For 9 crystals of space group P2/m, the maximum zone-centre phonon frequency without LO shift and mean nearest-neighbour distance were computed with PET-OMat-S. The program used was UPET. The table summarises the results.

| crystal | max. phonon at Γ, no LO shift (cm⁻¹) | mean nearest-neighbour distance (Å) |
|---|---|---|
| NbVC | 715 | 2.08 |
| Y3Sc2BN6 | 642 | 2.15 |
| Y3Sc2GaN6 | 617 | 2.26 |
| VCuBr2F | 511 | 2.36 |
| Fe5Ni3Pt2 | 276 | 2.52 |
| CoNiPt | 258 | 2.55 |
| TaMo7 | 250 | 2.73 |
| NiSbTe4 | 187 | 2.73 |
| AgAu3Sb | 144 | 2.81 |

There is a general tendency for the maximum zone-centre phonon frequency without LO shift to be lower where the mean nearest-neighbour distance is larger. Of the crystals in the table, NbVC has the highest maximum zone-centre phonon frequency without LO shift, 715 cm⁻¹, and AgAu3Sb has the lowest, 144 cm⁻¹. Averaged over the 3 crystals that contain nickel, the maximum zone-centre phonon frequency without LO shift comes to 240 cm⁻¹, compared with 480 cm⁻¹ for the others.